The table below lists the band gaps of 11 crystals that contain gallium, as calculated with PBE in GPAW. The structures used here were obtained beforehand by relaxation with LDA. The mean atomic mass is determined by the formula alone and does not come from the calculations.

\begin{tabular}{lrrr}
\hline
crystal & structure & mean atomic mass (u) & band gap (eV) \\
\hline
Al3GaO6 & R3 & 24.7 & 5.16 \\
Sc2AlGaO6 & P-6m2 & 28.3 & 3.44 \\
GaBP2 & R3m & 35.6 & 0.38 \\
Nb3Ga3N8 & P-6 & 42.9 & 0.57 \\
Cs2GaFeS4 & C2 & 65.0 & 0.77 \\
GaIn2AsP2 & Imm2 & 72.7 & 0.75 \\
Y6GaPbB2 & P4/mmm & 83.2 & 0.00 \\
Ga2SbAs & P-4m2 & 84.0 & 0.28 \\
Ga2BiAs & R3m & 105.8 & 0.00 \\
Hf3Nb2Ga3 & P6\_3/mcm & 116.3 & 0.00 \\
GaPt3 & Cu3Au type & 163.7 & 0.00 \\
\hline
\end{tabular}

For most entries, a higher mean atomic mass is accompanied by a smaller band gap. Cs2GaFeS4 and GaBP2 run against this tendency. Although Cs2GaFeS4 has the higher mean atomic mass (65.0 u, compared with 35.6 u for GaBP2), its band gap of 0.77 eV is larger than the 0.38 eV of GaBP2.